Below are 8 crystals that contain cobalt. Their volume per atom, net spin moment per atom and formation energy were computed at the PBE level with VASP. One column is not a calculated result. The mean atomic mass follows from the formula of each crystal.

| crystal | structure | volume per atom (Å³) | net moment per atom (μB) | mean atomic mass (u) | formation energy (eV/atom) |
|---|---|---|---|---|---|
| Ba2CoSi3 | Fddd | 24.92 | 0.000 | 69.64 | -0.34 |
| Co3NiSb6As6 | R-3 | 20.82 | 0.000 | 88.47 | -0.20 |
| Sc2CoSi2 | C2/m | 16.16 | 0.000 | 41.00 | -0.84 |
| Mn2AlIn3Co2 | Fmmm | 15.64 | 0.940 | 74.90 | 0.15 |
| LaCoSO2 | Pmm2 | 15.17 | 0.103 | 52.38 | -1.77 |
| Y2CoNi5 | R3m | 14.36 | 0.206 | 66.28 | -0.35 |
| Ti2VCo3Si3 | Amm2 | 12.68 | 0.133 | 45.30 | -0.71 |
| Fe8Co3Si5 | Pm-3m | 10.73 | 0.777 | 47.75 | -0.27 |

There is a general trend between the net spin moment per atom and the volume per atom. It is not strict, but a larger net spin moment per atom mostly means a smaller volume per atom. An example against the trend is Mn2AlIn3Co2 compared with Ti2VCo3Si3. With 0.940 μB against 0.133 μB, Mn2AlIn3Co2 has the larger net spin moment per atom. Its volume per atom, however, is larger: 15.64 Å³ against 12.68 Å³.